For 11 films with (100) faces we compute the mean nearest-neighbour distance and work function with PBEsol in the unnamed code. The table gives the values.

| crystal | crystal structure | film | mean nearest-neighbour distance (Å) | work function (eV) |
|---|---|---|---|---|
| Ta8Pd(100) | I4/mmm | 9.6 Å | 2.75 | 4.0 |
| Ti2NbSi3(100) | – | 11 Å, Nb at the surface | 2.61 | 3.9 |
| TiMo(100) | Cmmm | 9.4 Å | 2.59 | 3.8 |
| VW3Si6Ge2(100) | C2/m | 7.9 Å | 2.53 | 4.4 |
| CoCu4(100) | C2/m | 3.6 Å | 2.44 | 4.9 |
| LaFeSi(100) | – | 8 Å, La at the surface | 2.43 | 3.3 |
| Ca5Zn4Co6Si10(100) | – | 10 Å, Zn at the surface | 2.43 | 4.2 |
| NiPtSiGe(100) | Pmn2_1 | 3.5 Å | 2.36 | 4.8 |
| Ca3V3S2O7(100) | – | 8 Å, S at the surface | 1.98 | 4.8 |
| TaMoO4(100) | Cmmm | 3.5 Å | 1.95 | 6.1 |
| FeCoB2(100) | I-4m2 | 4.4 Å | 1.92 | 5.0 |

The mean nearest-neighbour distance spans from 1.92 Å for FeCoB2(100) to 2.75 Å for Ta8Pd(100). The mean nearest-neighbour distance and the work function tend to run in opposite directions: where the mean nearest-neighbour distance is larger, the work function is usually smaller. A comparison of Ta8Pd(100) and LaFeSi(100) runs against this tendency. Ta8Pd(100) has the larger mean nearest-neighbour distance of the two (2.75 Å against 2.43 Å), while its work function (4.0 eV) is larger than that of LaFeSi(100) (3.3 eV). Close values of the mean nearest-neighbour distance (1.98 Å for Ca3V3S2O7(100), 1.95 Å for TaMoO4(100)) do not bring close values of the work function, which are 4.8 eV and 6.1 eV.